**Computed Drude plasma energy, density of states near the Fermi level and mean nearest-neighbour distance for a set of crystals that contain carbon**

Calculated values (PBE, Quantum ESPRESSO) of the Drude plasma energy, density of states near the Fermi level and mean nearest-neighbour distance for 16 crystals that contain carbon follow. Unlike the other columns, the mean atomic mass needs no calculation beyond the formula.

\begin{tabular}{lrrrrr}
\hline
crystal & structure & Drude plasma energy (eV) & mean atomic mass (u) & DOS within 0.2 eV of the Fermi level (states/eV per atom) & mean nearest-neighbour distance (Å) \\
\hline
TaSiC2 & P-4m2 & 4.604 & 58.3 & 0.53 & 1.98 \\
TaNbCN & R3m & 6.852 & 75.0 & 0.29 & 2.19 \\
ZrHfC2 & R-3m & 3.309 & 73.4 & 0.15 & 2.34 \\
ZrNbC2 & R-3m & 5.487 & 52.0 & 0.32 & 2.28 \\
Zr2CN & R-3m & 6.390 & 52.1 & 0.26 & 2.32 \\
NbC & rock salt & 7.426 & 52.5 & 0.37 & 2.24 \\
NbC & NiAs type & 5.285 & 52.5 & 0.47 & 2.28 \\
VWAsC & R3m & 3.672 & 80.4 & 0.61 & 2.23 \\
TaC & rock salt & 8.186 & 96.5 & 0.32 & 2.24 \\
Ta2C & CdI2 type & 3.569 & 124.6 & 0.23 & 2.20 \\
TiTaC2 & P4/mmm & 6.235 & 63.2 & 0.30 & 2.20 \\
NbSiCN & P4/mmm & 8.040 & 36.8 & 0.49 & 2.18 \\
TiVC2 & P4/mmm & 4.955 & 30.7 & 0.43 & 2.11 \\
NbCrCN & P4/mmm & 5.552 & 42.7 & 0.38 & 2.13 \\
NbRuCN & P3m1 & 4.212 & 55.0 & 0.64 & 2.09 \\
TiNbC2 & P4/mmm & 5.858 & 41.2 & 0.32 & 2.20 \\
\hline
\end{tabular}

Of all entries, TaC has the highest Drude plasma energy, at 8.186 eV, and ZrHfC2 the lowest, at 3.309 eV. Knowing the mean atomic mass of a crystal in this table says little about its Drude plasma energy. Going down the group, each step raises the Drude plasma energy: TiVC2 4.955 eV, TiNbC2 5.858 eV, TiTaC2 6.235 eV.